# Calculated mean nearest-neighbour distance, degree of spin polarisation near the Fermi level, maximum atomic spin moment and density of crystals of space group R3m that contain copper

Here 10 crystals of space group R3m that contain copper are compared by their mean nearest-neighbour distance, degree of spin polarisation near the Fermi level, maximum atomic spin moment and density, each value calculated with PBEsol as implemented in VASP. Not all of the crystals here need be makeable, and calculations of this kind cannot settle that. Some exist only on paper.

| crystal | mean nearest-neighbour distance (Å) | degree of spin polarisation (%) | max. spin moment of an atom (μB) | density (g/cm³) |
|---|---|---|---|---|
| MnCuTeSe | 2.6170 | 44.68 | 3.8 | 7.12 |
| Co2CuAg | 2.4663 | 47.85 | 1.7 | 9.74 |
| Al2Co2Cu | 2.4684 | 50.02 | 1.7 | 6.30 |
| Co2NiCu | 2.4274 | 60.07 | 1.6 | 9.42 |
| CoNi2Cu2 | 2.4464 | 52.52 | 1.6 | 9.40 |
| Co2Cu3AgBi2 | 2.5108 | 31.78 | 0.8 | 10.63 |
| GaInCuO4 | 1.9723 | 85.63 | 0.6 | 6.39 |
| Al3CoCu3 | 2.5071 | 11.46 | 0.6 | 6.21 |
| MgCd2CuO4 | 2.0161 | 45.84 | 0.3 | 5.69 |
| Ni2CuRu | 2.4754 | 12.66 | 0.3 | 10.14 |

At the top of the range stands GaInCuO4, with a degree of spin polarisation near the Fermi level of 85.63 %. At the bottom stands Al3CoCu3, with 11.46 %. If the rows are compared pairwise, the one with the higher degree of spin polarisation near the Fermi level usually has the smaller mean nearest-neighbour distance. Compare MnCuTeSe with Al3CoCu3. With 44.68 % against 11.46 %, MnCuTeSe has the higher degree of spin polarisation near the Fermi level, and still its mean nearest-neighbour distance is larger: 2.6170 Å against 2.5071 Å.